# Crystals that contain indium: minimum direct gap and effective hole mass

Using Quantum ESPRESSO 7.5 at the LDA level, we obtained the minimum direct gap and effective hole mass of 18 crystals that contain indium, as listed below. For the geometries, we relied on an earlier relaxation with PBEsol. From the formula alone, the mean atomic mass is fixed, so it is not a computed result.

| crystal | minimum direct gap (eV) | hole mass (mₑ) | mean atomic mass (u) |
|---|---|---|---|
| Al3InO6 (R3) | 3.701 | 2.066 | 29.18 |
| Al2GaInO6 (R3) | 3.329 | 1.800 | 33.45 |
| ScInO3 (Cm) | 2.808 | 3.037 | 41.55 |
| ScInN2 (R-3m) | 2.559 | 0.410 | 46.95 |
| ScInN2 (I-42d) | 2.342 | 1.644 | 46.95 |
| GaInO3 (P6_3/mmc) | 1.744 | 1.568 | 46.51 |
| ScAl2InN4 (P3m1) | 1.701 | 0.740 | 33.72 |
| Sc3Al2InN6 (P3m1) | 1.682 | 0.628 | 32.31 |
| YInN2 (P-4m2) | 1.446 | 0.986 | 57.94 |
| Y3Al2InN6 (P3m1) | 1.228 | 0.487 | 43.30 |
| Al2Ga3InN6 (P3m1) | 0.900 | 0.577 | 38.50 |
| Al5InAs6 (P3m1) | 0.881 | 0.225 | 58.27 |
| NaIn2AgS4 (C2/m) | 0.858 | 0.839 | 61.09 |
| GaInP2 (P-4m2) | 0.766 | 0.143 | 61.62 |
| Al2InB3N6 (P3m1) | 0.730 | 1.159 | 23.77 |
| Ga4In3P7 (R3m) | 0.606 | 0.188 | 60.01 |
| LiInC (P6_3/mmc) | 0.395 | 0.119 | 44.59 |
| AlGa2InAs4 (Pm) | 0.297 | 0.059 | 72.62 |

A larger minimum direct gap is, for most entries, accompanied by a larger effective hole mass. For ScInN2 (R-3m) and Al2InB3N6, the trend does not hold: the minimum direct gap is 2.559 eV for ScInN2 (R-3m) and 0.730 eV for Al2InB3N6, whereas the effective hole mass is 0.410 mₑ and 1.159 mₑ, respectively, so the effective hole mass of ScInN2 (R-3m) is smaller. Of the crystals in the table, 4 contain oxygen. Their mean effective hole mass is 2.118 mₑ, whereas that of the others is 0.586 mₑ. ScInO3 shows the largest effective hole mass in the set, 3.037 mₑ, and AlGa2InAs4 the smallest, 0.059 mₑ.

Whether each of these crystals can actually be made is not established by such calculations. Some are known only on paper.